**Maximum shift of a host atom, defect formation energy and outward shift of the neighbours of oxygen vacancies**

For 15 oxygen vacancies, maximum shift of a host atom, defect formation energy and outward shift of the neighbours were computed. The method was SevenNet-0, and the program was SevenNet 0.13.0. The table shows the results.

| crystal | crystal structure | defect | max. shift of a host atom (Å) | defect formation energy (eV) | mean outward shift of neighbours (Å) |
|---|---|---|---|---|---|
| LuScSi2O7 | C2 | O vacancy (site 2 of 4), cell of 32 atoms | 0.509 | 6.601 | −0.140 |
| LaCuTeO | P4/nmm | O vacancy, cell of 31 atoms | 0.188 | 5.457 | 0.173 |
| Al2O3 | C2/m | O vacancy (site 2 of 3), cell of 59 atoms | 0.165 | 6.860 | −0.051 |
| Zr3HfO8 | Amm2 | O vacancy (site 1 of 6), cell of 23 atoms | 0.199 | 6.269 | 0.072 |
| KLaHf2O6 | I-42m | O vacancy (4-fold site), cell of 39 atoms | 0.400 | 6.589 | 0.098 |
| Zr2SiGeO8 | I-4 | O vacancy (next to 1 Ge), cell of 23 atoms | 0.414 | 3.743 | −0.412 |
| MgZn2O3 | I-4m2 | O vacancy (next to 2 Mg and 2 Zn), cell of 29 atoms | 0.287 | 5.442 | −0.126 |
| TaNbAl2Pb4O12 | I4/mmm | O vacancy (next to 1 Al and 1 Nb), cell of 39 atoms | 0.275 | 4.168 | 0.249 |
| Sc2O3 | C2/m | O vacancy (site 4 of 5), cell of 29 atoms | 0.119 | 6.719 | 0.105 |
| ScZn3GaO6 | R3m | O vacancy (site 1 of 6), cell of 32 atoms | 0.159 | 4.624 | −0.158 |
| CaSO4 | Cmcm | O vacancy (site 2 of 2), cell of 35 atoms | 0.260 | 3.007 | −0.209 |
| MgAl2O4 | Imma | O vacancy (next to 3 Al and 1 Mg), cell of 27 atoms | 0.223 | 7.900 | −0.055 |
| CsAlO2 | Fd-3m | O vacancy, cell of 31 atoms | 0.286 | 6.783 | −0.286 |
| Ca4Sb2O | I4/mmm | O vacancy, cell of 34 atoms | 0.257 | 5.701 | 0.139 |
| Zr2HfTiO8 | Cmm2 | O vacancy (site 4 of 4), cell of 23 atoms | 0.307 | 5.405 | 0.219 |

The O vacancy in MgAl2O4 has the highest defect formation energy in the table, 7.900 eV. The lowest defect formation energy belongs to the O vacancy in CaSO4, with 3.007 eV. The defect formation energy and the maximum shift of a host atom show no clear relation in this table. For the O vacancy in LuScSi2O7 and the O vacancy in Sc2O3, the defect formation energy is close: 6.601 eV and 6.719 eV. The maximum shift of a host atom, however, is 0.509 Å for the O vacancy in LuScSi2O7 and 0.119 Å for the O vacancy in Sc2O3.

Defect energies are given for neutral defects. Atoms are exchanged with the pure elements.